I've put the volume per atom and density of 10 crystals that contain aluminium into the table below. The figures come from PBE+D3(BJ) calculations run in the unnamed code. The mean atomic masses come straight from the chemical formulae rather than from the calculations.

\begin{tabular}{lrrrr}
\hline
crystal & structure & volume per atom (Å³) & density (g/cm³) & mean atomic mass (u) \\
\hline
Al2O3 & P6\_3/mmc & 10.35 & 3.3 & 20 \\
Al2O3 & Pmm2 & 9.62 & 3.5 & 20 \\
Al2O3 & P-6m2 & 10.40 & 3.3 & 20 \\
ScAl3 & Cu3Au type & 16.60 & 3.1 & 31 \\
TiAl3 & Pmm2 & 15.60 & 3.4 & 32 \\
Al2Cu & I4/mcm & 14.26 & 4.6 & 39 \\
AlCo & CsCl type & 11.21 & 6.4 & 43 \\
AlAs & zinc blende & 22.72 & 3.7 & 51 \\
AlRu & CsCl type & 13.14 & 8.1 & 64 \\
Al2Au & antifluorite & 17.93 & 7.7 & 84 \\
\hline
\end{tabular}

Of all the crystals here, AlRu has the highest density (8.1 g/cm³) and ScAl3 the lowest (3.1 g/cm³). Broadly, the higher the density, the higher the mean atomic mass, though the rule is not strict.

There are exceptions, such as Al2O3 (Pmm2) compared with ScAl3. The density is higher for Al2O3 (Pmm2), at 3.5 g/cm³ rather than 3.1 g/cm³, and yet the mean atomic mass is lower, at 20 u rather than 31 u. ScAl3 has heavier atoms than Al2O3 (Pmm2) and yet is less dense. That is entirely down to the space they occupy, a volume per atom of 16.60 Å³ against 9.62 Å³. Averaged over the 3 crystals that contain oxygen, the density is 3.4 g/cm³. For the others it is 5.3 g/cm³.